**Computed formation energy, effective electron mass, band gap and volume per atom for a set of crystals that contain zinc**

We calculated the formation energy, effective electron mass, band gap and volume per atom of 14 crystals that contain zinc with PBE, using VASP, and collect the results in the table below.

| crystal | structure | formation energy (eV/atom) | electron mass (mₑ) | band gap (eV) | volume per atom (Å³) |
|---|---|---|---|---|---|
| ZnPdO2 | Pmna | −0.8924 | 0.506 | 0.90 | 12.6 |
| Ba7SrZn4S12 | Pm | −1.6571 | 0.504 | 2.13 | 27.0 |
| ZnPb2O3 | Immm | −0.9745 | 0.227 | 0.71 | 16.1 |
| MgZnSe2 | R-3m | −0.7982 | 0.213 | 0.31 | 20.2 |
| ZnAlTlO4 | R3m | −1.6728 | 0.199 | 0.84 | 12.2 |
| Mg2ZnCd3O6 | Cm | −1.6129 | 0.174 | 0.72 | 14.5 |
| Zn8Se3S5 | P3m1 | −0.7554 | 0.137 | 1.34 | 21.4 |
| Mg2Zn3Te4S | Cm | −0.6891 | 0.131 | 1.49 | 29.1 |
| MgZn3Ge2Sn2N8 | P1 | −0.1508 | 0.121 | 0.97 | 12.9 |
| Zn5CdSe3S3 | P3m1 | −0.7102 | 0.119 | 1.13 | 22.8 |
| CaZn3Te4 | Amm2 | −0.6057 | 0.116 | 1.08 | 34.8 |
| Zn3CdTe2S2 | P-4m2 | −0.5514 | 0.092 | 0.78 | 26.0 |
| Zn2Cd2TeSe2S | Pmm2 | −0.5915 | 0.076 | 0.56 | 27.0 |
| ZnCd2TeSe2 | P3m1 | −0.5760 | 0.058 | 0.48 | 29.7 |

Across the crystals listed, the band gap gives no reliable indication of the effective electron mass. With a band gap of 2.13 eV, Ba7SrZn4S12 stands at the upper end of the range, while MgZnSe2, at 0.31 eV, marks the lower end. Not every crystal treated here is necessarily one that can be made, since calculations of this kind do not show this, and some exist only on paper.